Calculated defect formation energy and maximum gap near the Fermi level of oxygen interstitials

The following 9 oxygen interstitials are shown with defect formation energy and maximum gap near the Fermi level. The calculations used PBE and were run in ABINIT.

| crystal | crystal structure | defect | defect formation energy (eV) | max. gap near the Fermi level (eV) |
|---|---|---|---|---|
| Al5GaN6 | Cm | O interstitial, cell of 37 atoms | 1.57 | 3.3 |
| HfWO5 | Pmma | O interstitial, cell of 29 atoms | 1.20 | 0.4 |
| NaHO | P2_1/m | O interstitial, cell of 25 atoms | 2.04 | 2.6 |
| SiGe5N8 | Pm | O interstitial, cell of 29 atoms | 1.32 | 2.2 |
| SiO2 | P4_2/mnm | O interstitial, cell of 25 atoms | 9.31 | 5.0 |
| Si3N4 | P31c | O interstitial, cell of 29 atoms | 1.66 | 4.1 |
| LiTaO3 | R3c | O interstitial, cell of 41 atoms | 1.89 | 3.2 |
| SiC | P6_3mc | O interstitial, +4.5% biaxial strain in the (0001) plane, cell of 33 atoms | 0.45 | 1.5 |
| B6P | R-3m | O interstitial, cell of 29 atoms | −0.61 | 2.3 |

At 5.0 eV, the maximum gap near the Fermi level of the O interstitial in SiO2 is the largest here. The maximum gap near the Fermi level of the O interstitial in HfWO5, 0.4 eV, is the smallest. A higher defect formation energy goes with a larger maximum gap near the Fermi level in most cases here. Compare the O interstitial in HfWO5 and the O interstitial in B6P. The defect formation energy is higher for the O interstitial in HfWO5 (1.20 eV) than for the O interstitial in B6P (−0.61 eV). The maximum gap near the Fermi level is smaller for the O interstitial in HfWO5 (0.4 eV) than for the O interstitial in B6P (2.3 eV). The defects are neutral. Their energies are for atoms exchanged with the pure elements.